The distance to the site's neighbours and gap between filled and empty levels given here for 11 point defects in crystals that contain iodine are computed values. They come from PBEsol calculations carried out with Quantum ESPRESSO.

\begin{tabular}{lrrrr}
\hline
crystal & crystal structure & defect & mean distance to neighbours (Å) & gap between filled and empty levels (eV) \\
\hline
BaI2 & P-62m & 16.7\% Te & 3.91 & 0.1 \\
NbS2I2 & – & 8.33\% Te, sheet & 2.86 & 0.3 \\
BaIF & P4/nmm & 12.5\% O & 2.62 & 0.0 \\
K2PtI6 & P4/mnc & Br-doped, cell of 36 atoms & 2.52 & 0.8 \\
Rb2IBrO6 & R3m & 16.7\% N & 1.91 & 0.2 \\
CsI3 & Pnma & S-doped, cell of 32 atoms & 2.63 & 0.3 \\
IClO & R-3 & N-doped, cell of 36 atoms & 1.96 & 0.0 \\
RbIO3 & R3m & 14.3\% Ba & 3.03 & 0.0 \\
AgI & I4/mmm & Te-doped, −0.8\% biaxial strain in the (001) plane, cell of 32 atoms & 2.87 & 0.0 \\
PbI2 & – & Tl-doped, sheet, cell of 36 atoms & 3.20 & 0.1 \\
ZnCdAsI & R3m & Al-doped, cell of 28 atoms & 2.38 & 0.0 \\
\hline
\end{tabular}

The data give no sign of a systematic connection between distance to the site's neighbours and gap between filled and empty levels. Splitting the table helps here. The 3 crystals that contain oxygen average 2.30 Å in distance to the site's neighbours, and the rest average 2.87 Å. The distance to the site's neighbours of BaI2 with 16.7% Te is the largest in this set, at 3.91 Å. At the other end, Rb2IBrO6 with 16.7% N has a distance to the site's neighbours of 1.91 Å.